## Data for crystals of space group P6_3/mmc: Young's modulus and density

The table below lists the Young's modulus and density of 9 crystals of space group P6_3/mmc, as calculated with PBEsol in VASP 6.6.1.

\begin{tabular}{lrr}
\hline
crystal & Young's modulus (GPa) & density (g/cm³) \\
\hline
NaBeBi & 54.30 & 5.50 \\
Ni2Sn & 120.32 & 9.71 \\
Cs2Te & 16.82 & 4.71 \\
LaZnSi & 148.12 & 5.91 \\
KNa2 & 7.86 & 1.01 \\
MgHfSi & 143.87 & 7.37 \\
BaMg2 & 35.95 & 3.18 \\
SrAgP & 98.87 & 5.56 \\
AlAgO2 & 171.15 & 6.32 \\
\hline
\end{tabular}

The highest density in the table is found for Ni2Sn (9.71 g/cm³), the lowest for KNa2 (1.01 g/cm³). For most entries, a higher Young's modulus is accompanied by a higher density. This does not hold for LaZnSi and Ni2Sn. The Young's modulus of LaZnSi is higher (148.12 GPa against 120.32 GPa), but its density is lower (5.91 g/cm³ against 9.71 g/cm³).